### Calculated gap between filled and empty levels and maximum shift of a host atom for point defects in crystals that contain beryllium

Calculated with r2SCAN in VASP 6.6.1: gap between filled and empty levels and maximum shift of a host atom of 8 point defects in crystals that contain beryllium.

```
crystal    crystal structure                               defect  gap between filled and empty levels (eV)  max. shift of a host atom (Å)
Zn2BeS3                 P3m1    Be interstitial, cell of 25 atoms                                     1.465                            1.1
BeSe             zinc blende    Se interstitial, cell of 33 atoms                                     2.104                            1.1
Be4TeSe3               P-43m    Be interstitial, cell of 33 atoms                                     1.038                            1.2
BeSiAs2                I-42d  Si-on-Be antisite, cell of 32 atoms                                     0.000                            0.1
BeSiN2                 I-42d  Be-on-Si antisite, cell of 32 atoms                                     0.000                            0.0
Be3CdSeS3               P3m1    Be interstitial, cell of 33 atoms                                     0.652                            0.3
BeSnAs2                I-42d         Be vacancy, cell of 31 atoms                                     0.000                            0.1
ZnBeSe2                  R3m     H interstitial, cell of 29 atoms                                     1.064                            0.1
```

As a rule, where the maximum shift of a host atom is larger, the gap between filled and empty levels is larger too. The tendency does not always hold. For the Be interstitial in Be3CdSeS3, the maximum shift of a host atom is larger than for the H interstitial in ZnBeSe2 (0.3 Å against 0.1 Å), and still its gap between filled and empty levels is smaller (0.652 eV against 1.064 eV). Of the crystals listed, 4 contain selenium. For them the gap between filled and empty levels averages 1.215 eV. The remaining crystals average 0.366 eV.